This table contains calculated longitudinal speed of sound and minimum optical phonon frequency for 10 crystals of space group Imm2. Method: EAM. Program: LAMMPS.

```json
[
  {"crystal": "FeCoPd", "longitudinal speed of sound (km/s)": 5.0, "min. optical phonon at Γ (cm⁻¹)": 135.5},
  {"crystal": "TiTaMo2", "longitudinal speed of sound (km/s)": 5.4, "min. optical phonon at Γ (cm⁻¹)": 116.8},
  {"crystal": "CoNi2Pt2", "longitudinal speed of sound (km/s)": 4.2, "min. optical phonon at Γ (cm⁻¹)": 76.1},
  {"crystal": "CoNiPt", "longitudinal speed of sound (km/s)": 4.4, "min. optical phonon at Γ (cm⁻¹)": 122.1},
  {"crystal": "Ni2PdPt2", "longitudinal speed of sound (km/s)": 4.3, "min. optical phonon at Γ (cm⁻¹)": 66.8},
  {"crystal": "FeNiPd", "longitudinal speed of sound (km/s)": 4.7, "min. optical phonon at Γ (cm⁻¹)": 131.6},
  {"crystal": "Ni3Au", "longitudinal speed of sound (km/s)": 4.0, "min. optical phonon at Γ (cm⁻¹)": 80.7},
  {"crystal": "ZrAu7Pt", "longitudinal speed of sound (km/s)": 3.2, "min. optical phonon at Γ (cm⁻¹)": 53.3},
  {"crystal": "FeCoNi", "longitudinal speed of sound (km/s)": 5.1, "min. optical phonon at Γ (cm⁻¹)": 154.8},
  {"crystal": "FeCoPt", "longitudinal speed of sound (km/s)": 4.3, "min. optical phonon at Γ (cm⁻¹)": 107.9}
]
```

ZrAu7Pt has the lowest minimum optical phonon frequency in the table, at 53.3 cm⁻¹. The highest minimum optical phonon frequency, 154.8 cm⁻¹, is found for FeCoNi. A higher longitudinal speed of sound mostly goes with a higher minimum optical phonon frequency in this set. Against the trend, TiTaMo2, although its longitudinal speed of sound (5.4 km/s) is higher than that of FeCoPd (5.0 km/s), has a minimum optical phonon frequency of 116.8 cm⁻¹, which is lower than the 135.5 cm⁻¹ of FeCoPd.